Computed mean nearest-neighbour distance and surface energy of selected films with (11-20) faces

Using PET-OMAD-S in UPET, I worked out the mean nearest-neighbour distance and surface energy for 8 films with (11-20) faces, and these calculated values make up the table below.

```
crystal         crystal structure    film  mean nearest-neighbour distance (Å)  surface energy (J/m²)
MgSe(11-20)              wurtzite   6.3 Å                                2.516                   0.47
MoB2(11-20)                P6/mmm   7.5 Å                                1.932                   2.42
Si3C(11-20)                   R3m   6.8 Å                                1.983                   1.05
TiTaC2(11-20)                R-3m   6.2 Å                                2.056                   3.84
GeSnTe2(11-20)               C2/m   8.6 Å                                2.823                   0.30
Zn2AsBr(11-20)                R3m  10.1 Å                                2.396                   0.22
GeTe(11-20)                   R3m   4.2 Å                                2.754                   0.28
TaCrC2(11-20)               P-6m2   3.6 Å                                1.960                   2.18
```

- There is a general tendency for the mean nearest-neighbour distance to be smaller where the surface energy is higher.
- One exception concerns TiTaC2(11-20) and TaCrC2(11-20). The surface energy is higher for TiTaC2(11-20) (3.84 J/m²) than for TaCrC2(11-20) (2.18 J/m²), while the mean nearest-neighbour distance of TiTaC2(11-20), at 2.056 Å, is larger than that of TaCrC2(11-20), at 1.960 Å.
- Of the crystals in the table, GeSnTe2(11-20) has the largest mean nearest-neighbour distance (2.823 Å) and MoB2(11-20) has the smallest mean nearest-neighbour distance (1.932 Å).